For 10 point defects in crystals that contain germanium, the distance to the site's neighbours and change in volume per atom were calculated with GFN1-xTB using tblite, and the results are collected below.

```
crystal    crystal structure                                                             defect  mean distance to neighbours (Å)  change in volume (%)
Si3Ge4Sn                  Cm                                                            12.5% C                           2.0898                −9.236
Si3Ge2                   R3m                                                            16.7% B                           2.2269                −8.093
Si3Ge5Sn2                 C2                                                              10% C                           2.1043                −6.772
Si4GeSn3                P3m1                                                           16.7% In                           2.6448                −0.856
Si4Ge5Sn3               P3m1                                                           11.1% Al                           2.4816                −0.773
Si5Ge4Sn3               P3m1                                                           11.1% Ga                           2.5031                −0.758
Ge3Sn                  P-4m2                                                           4.17% Al                           2.4803                −0.064
Si2GeSn                P-4m2  Ga-doped, +2% biaxial strain in the (001) plane, cell of 32 atoms                           2.4793                −0.058
Ge11Sn5                 Pmm2                                         Sb-doped, cell of 32 atoms                           2.6857                 0.439
Ge5Sn3                    Pm                                                           16.7% Sb                           2.6992                 0.465
```

Crystals with a larger distance to the site's neighbours tend to have a larger change in volume per atom as well. The trend does not hold for Si4GeSn3 with 16.7% In and Ga-doped Si2GeSn, among others: Si4GeSn3 with 16.7% In has the larger distance to the site's neighbours of the two (2.6448 Å against 2.4793 Å) but a smaller change in volume per atom (−0.856 % against −0.058 %).

The largest distance to the site's neighbours in the table belongs to Ge5Sn3 with 16.7% Sb (2.6992 Å), the smallest distance to the site's neighbours to Si3Ge4Sn with 12.5% C (2.0898 Å). The 7 crystals that contain silicon have a mean distance to the site's neighbours of 2.3614 Å, the others one of 2.6217 Å.